We calculate the distance to the site's neighbours, maximum gap near the Fermi level and change in volume per atom of 7 point defects in crystals that contain oxygen with PBEsol in GPAW, and the table below gives the results.

```
crystal    crystal structure    defect  mean distance to neighbours (Å)  max. gap near the Fermi level (eV)  change in volume (%)
SiO2                P4_32_12     25% B                           1.4582                               5.484                -12.40
BaSnO2                  P4mm    25% In                           2.2415                               0.526                  2.80
In2O3                   R-3c  12.5% Ce                           2.3157                               1.416                  3.86
ZnO                rock salt   6.25% H                           2.1708                               1.586                  1.18
ZrHfO4                P2_1/m   6.25% F                           2.2147                               3.635                  0.13
BaSrTi2O6               Amm2   8.33% F                           2.1073                               1.949                  0.59
GeO2                  P3_221   16.7% N                           1.8514                               1.527                 -0.26
```

Sorting the rows by maximum gap near the Fermi level shows that the change in volume per atom mostly drops along the way, so a larger maximum gap near the Fermi level tends to mean a smaller change in volume per atom. BaSrTi2O6 with 8.33% F and GeO2 with 16.7% N go against this tendency. The maximum gap near the Fermi level of BaSrTi2O6 with 8.33% F is larger (1.949 eV against 1.527 eV), yet its change in volume per atom is larger (0.59 % against -0.26 %). The maximum gap near the Fermi level ranges from 0.526 eV for BaSnO2 with 25% In to 5.484 eV for SiO2 with 25% B.